Chlorine-doped crystals: substitution energy and density of states near the Fermi level

For 6 chlorine-doped crystals I calculated substitution energy and density of states near the Fermi level with LDA. The runs were done in Quantum ESPRESSO, and the results are in the table.

```
crystal,crystal structure,defect,substitution energy (eV),DOS within 0.4 eV of the Fermi level (states/eV per atom)
VO2,P4_2/mnm,"Cl-doped, cell of 24 atoms",2.65,0.67
NbCrAlC,P6_3mc,"Cl-doped, cell of 32 atoms",2.16,0.60
WMo3N4,P-6m2,"Cl-doped, cell of 32 atoms",4.61,0.44
TaNbCN,R3m,"Cl-doped, cell of 28 atoms",2.39,0.38
Y2C2IBr,–,"Cl-doped, sheet, cell of 24 atoms",-0.33,0.26
Hg2AsI,R3m,"Cl-doped, cell of 28 atoms",-0.01,0.12
```

- The substitution energy of Cl-doped WMo3N4 is the highest in the set (4.61 eV), and that of Cl-doped Y2C2IBr is the lowest (−0.33 eV).
- As a rule, substitution energy and density of states near the Fermi level go up together here: a higher substitution energy mostly comes with a higher density of states near the Fermi level.
- Cl-doped WMo3N4 goes against this: its substitution energy is higher than that of Cl-doped VO2 (4.61 eV against 2.65 eV), yet its density of states near the Fermi level is lower (0.44 states/eV per atom against 0.67 states/eV per atom).

The energies are for neutral defects, and atoms added or removed are exchanged with the pure elements.